Calculated values of volume per atom, band gap and formation energy for crystals that contain antimony

The table below lists 8 crystals that contain antimony together with their volume per atom, band gap and formation energy, all of which were calculated with revPBE in VASP.

<table>
<tr><th>crystal</th><th>structure</th><th>volume per atom (Å³)</th><th>band gap (eV)</th><th>formation energy (eV/atom)</th></tr>
<tr><td>Ni3Sb</td><td>Fm-3m</td><td>13.30</td><td>0.0</td><td>-0.10</td></tr>
<tr><td>Sr3LiSbO6</td><td>R-3c</td><td>14.92</td><td>3.1</td><td>-2.25</td></tr>
<tr><td>BaNbSbO6</td><td>P312</td><td>16.70</td><td>2.4</td><td>-2.23</td></tr>
<tr><td>BaSb2O6</td><td>P-31m</td><td>16.78</td><td>2.8</td><td>-1.78</td></tr>
<tr><td>Al2SbAs</td><td>P-4m2</td><td>27.22</td><td>0.7</td><td>-0.31</td></tr>
<tr><td>AlGaSbAs</td><td>P3m1</td><td>27.58</td><td>0.0</td><td>-0.24</td></tr>
<tr><td>Sr4Sn2BiSbP4</td><td>I4mm</td><td>30.38</td><td>0.0</td><td>-0.69</td></tr>
<tr><td>SnPbBiSb</td><td>R3m</td><td>35.84</td><td>0.0</td><td>0.14</td></tr>
</table>

- A general trend links the two properties, in that a higher formation energy usually comes with a smaller band gap.
- BaSb2O6 and BaNbSbO6 run against this tendency. BaSb2O6 has the higher formation energy (-1.78 eV/atom against -2.23 eV/atom), while its band gap of 2.8 eV is larger than the 2.4 eV of BaNbSbO6.
- Averaged over the 3 crystals that contain oxygen, the band gap comes to 2.8 eV. The remaining crystals give a mean of 0.1 eV.

With revPBE, volumes are usually slightly larger than measured, and this leads to densities that are slightly too low.